### Calculated values of density and volume per atom, crystals of space group Pa-3 that contain antimony

Values of density and volume per atom were calculated for 9 crystals of space group Pa-3 that contain antimony using PET-OMat-S in UPET 0.3.1 and are tabulated here. The mean atomic mass is not a calculated result but follows directly from the formula.

```
crystal,density (g/cm³),mean atomic mass (u),volume per atom (Å³)
AlSb,4.5,74.4,27.5
PtSb2,10.4,146.2,23.4
InSb,6.0,118.3,33.0
BaSb2,4.4,127.0,47.6
AuSb2,9.5,146.8,25.8
CoSb2,8.2,100.8,20.3
GaSb,5.8,95.7,27.4
PdSb2,8.2,116.6,23.6
ZnSb2,6.7,103.0,25.4
```

The density mostly decreases as the volume per atom increases, with some exceptions. The tendency does not hold for AuSb2 and CoSb2. Although AuSb2 has a larger volume per atom (25.8 Å³ against 20.3 Å³), its density is higher (9.5 g/cm³ against 8.2 g/cm³). AuSb2 is denser than CoSb2 although its volume per atom is larger. The reason is the mean atomic mass, which is 146.8 u for AuSb2 against 100.8 u for CoSb2. Moving down the group in AlSb 27.5 Å³, GaSb 27.4 Å³, InSb 33.0 Å³, the volume per atom does not follow a monotonic course. With volume per atom values of 25.8 Å³ and 25.4 Å³, AuSb2 and ZnSb2 are close in volume per atom. Their density values, 9.5 g/cm³ and 6.7 g/cm³, are not. The volume per atom ranges from 20.3 Å³ for CoSb2 to 47.6 Å³ for BaSb2.